Calculated band gaps for crystals of space group I-42d

What follows is a table of band gaps for 10 crystals of space group I-42d, computed with LAK in VASP 6.6.1. Before these runs, all structures were relaxed with r2SCAN. Mean atomic masses are taken from the formulas rather than calculated.

```
crystal,band gap (eV),mean atomic mass (u)
Ge2SiN4,3.61,32.77
Si2GeC,1.06,35.20
CdZnS2,2.40,60.48
InCuSe2,0.36,84.08
SiSn3,0.00,96.05
GeSn3,0.00,107.19
GaAgTe2,0.95,108.20
InCuTe2,0.65,108.39
CdPbAs2,0.00,117.36
GaAuTe2,0.00,130.47
```

There is a tendency for band gap and mean atomic mass to move in opposite directions: where the band gap is larger, the mean atomic mass is usually lower. Not every crystal follows the trend. For InCuTe2 the band gap is 0.65 eV, larger than the 0.00 eV of SiSn3, and still its mean atomic mass (108.39 u) is higher than that of SiSn3 (96.05 u).